Set: 11 crystals that contain phosphorus. Quantities: effective electron mass and formation energy. Source: PBE calculations in VASP.

| crystal | electron mass (mₑ) | formation energy (eV/atom) |
|---|---|---|
| Al3AsP2O12 (C2) | 0.853 | −2.4366 |
| GaPSe4 (I-4) | 0.802 | −0.2851 |
| Cs4Sb3P3 (Cm) | 0.693 | −0.4100 |
| OsSbP (Pmn2_1) | 0.662 | −0.2275 |
| Mg2PBr (R-3m) | 0.310 | −0.9451 |
| BaCd2AsP (P4mm) | 0.207 | −0.5048 |
| Al2Ga3InP6 (Cm) | 0.125 | −0.4428 |
| Al3GaInAs3P2 (Cm) | 0.096 | −0.4360 |
| Ga2InP3 (Cmc2_1) | 0.084 | −0.3450 |
| Ga4As3P (P3m1) | 0.036 | −0.3429 |
| Ga4As3P (P-43m) | 0.030 | −0.3606 |

No clear trend links the effective electron mass to the formation energy here.